The density and band gap of crystals that contain rubidium

The table below gives the density and band gap of 8 crystals that contain rubidium, calculated with PBE+D3(BJ) in VASP.

| crystal | structure | density (g/cm³) | band gap (eV) |
|---|---|---|---|
| RbSi2 | P4/mmm | 2.1 | 0.00 |
| RbH | rock salt | 2.7 | 2.89 |
| RbCl | rock salt | 2.8 | 4.95 |
| RbBr | rock salt | 3.4 | 4.33 |
| RbAs8 | P-3m1 | 3.6 | 0.00 |
| Rb2As | I4/mmm | 3.7 | 0.00 |
| RbBr | CsCl type | 4.0 | 4.13 |
| RbAs2 | R-3m | 4.2 | 0.00 |

If you look for a link between density and band gap in these data, you will not find a clear one. If we split the table, the 3 crystals that contain arsenic average 0.00 eV in band gap, and the rest average 3.26 eV.